Crystals that contain cobalt: calculated degree of spin polarisation near the Fermi level and net spin moment per atom

For 6 crystals that contain cobalt, the table reports degree of spin polarisation near the Fermi level and net spin moment per atom as obtained from calculations with rSCAN. These calculations were carried out in VASP. All calculations start from structures that had been relaxed with LDA.

```json
[
  {"crystal": "Fe2Co2Pt (I4mm)", "degree of spin polarisation (%)": 46, "net moment per atom (μB)": 1.93},
  {"crystal": "MnGa2Co (Heusler)", "degree of spin polarisation (%)": 11, "net moment per atom (μB)": 1.04},
  {"crystal": "FeCoPb2O6 (Fm-3m)", "degree of spin polarisation (%)": 29, "net moment per atom (μB)": 0.60},
  {"crystal": "CoNi2Cu (Cmmm)", "degree of spin polarisation (%)": 63, "net moment per atom (μB)": 0.74},
  {"crystal": "Fe2Co2Pd (I4mm)", "degree of spin polarisation (%)": 51, "net moment per atom (μB)": 1.92},
  {"crystal": "Fe2Co2Ni (I4mm)", "degree of spin polarisation (%)": 64, "net moment per atom (μB)": 1.82}
]
```

- At 1.93 μB, the net spin moment per atom of Fe2Co2Pt is the largest in the set. At 0.60 μB, that of FeCoPb2O6 is the smallest.
- Within this table, the degree of spin polarisation near the Fermi level and the net spin moment per atom show no evident correlation.
- The degree of spin polarisation near the Fermi level is almost identical for CoNi2Cu (63 %) and Fe2Co2Ni (64 %). The net spin moment per atom, by contrast, is 0.74 μB for CoNi2Cu and 1.82 μB for Fe2Co2Ni.